## Basal-plane Drude plasma energy, mean nearest-neighbour distance and maximum zone-centre phonon frequency without LO shift of crystals that contain antimony

For 8 crystals that contain antimony, the basal-plane Drude plasma energy, mean nearest-neighbour distance and maximum zone-centre phonon frequency without LO shift below were calculated with r2SCAN using the unnamed code.

\begin{tabular}{lrrrr}
\hline
crystal & structure & basal-plane Drude plasma energy (eV) & mean nearest-neighbour distance (Å) & max. phonon at Γ, no LO shift (cm⁻¹) \\
\hline
Mo2SbP & P-6m2 & 4.5 & 2.532 & 394.92 \\
NiSb & NiAs type & 6.6 & 2.583 & 258.29 \\
MoSb & WC type & 4.2 & 2.728 & 248.69 \\
InCu2Sb & P-6m2 & 7.3 & 2.598 & 226.69 \\
CuPdSnSb & P3m1 & 7.3 & 2.681 & 216.09 \\
AgPdSnSb & P3m1 & 6.7 & 2.750 & 179.62 \\
CuAgSb2 & P-3m1 & 6.8 & 2.728 & 171.30 \\
AgSb & WC type & 9.0 & 3.017 & 117.29 \\
\hline
\end{tabular}

AgSb has the highest basal-plane Drude plasma energy in the table (9.0 eV), MoSb the lowest basal-plane Drude plasma energy (4.2 eV). Crystals with a higher basal-plane Drude plasma energy mostly have a lower maximum zone-centre phonon frequency without LO shift. Against this, InCu2Sb has a higher basal-plane Drude plasma energy than AgPdSnSb (7.3 eV against 6.7 eV) but a higher maximum zone-centre phonon frequency without LO shift (226.69 cm⁻¹ against 179.62 cm⁻¹).